Below are 10 crystals of space group R3m with their elastic constant C13, c-axis lattice thermal conductivity at 300 K, minimum optical phonon frequency and elastic constant C12. All values were calculated in the unnamed plane-wave code at the PBEsol level.

| crystal | C13 (GPa) | c-axis lattice thermal conductivity at 300 K (W/(m K)) | min. optical phonon at Γ (cm⁻¹) | C12 (GPa) |
|---|---|---|---|---|
| Hg5Te4Se | 29.4 | 1 | 15.86 | 34.0 |
| GaIn6Sb7 | 25.2 | 8 | 20.06 | 29.6 |
| Ga4In3Sb7 | 26.5 | 7 | 22.17 | 30.6 |
| Ge11Sn3 | 28.9 | 14 | 29.52 | 37.3 |
| Zn5Te2Se3 | 34.1 | 8 | 31.41 | 39.1 |
| In5As3P2 | 34.1 | 22 | 31.97 | 40.9 |
| Ga2In5P7 | 39.4 | 22 | 31.99 | 45.1 |
| AlGa2In2As5 | 33.9 | 10 | 34.00 | 40.4 |
| Al2GaIn2As5 | 34.8 | 10 | 34.45 | 40.7 |
| Si3Ge11 | 30.5 | 26 | 38.49 | 39.0 |

Most crystals with a higher elastic constant C13 have a higher elastic constant C12 too, but the trend is not strict. Compare Hg5Te4Se with Ge11Sn3: Hg5Te4Se has the higher elastic constant C13 (29.4 GPa against 28.9 GPa) but the lower elastic constant C12 (34.0 GPa against 37.3 GPa). Of all entries, Ga2In5P7 shows the highest elastic constant C13 (39.4 GPa) and GaIn6Sb7 the lowest (25.2 GPa).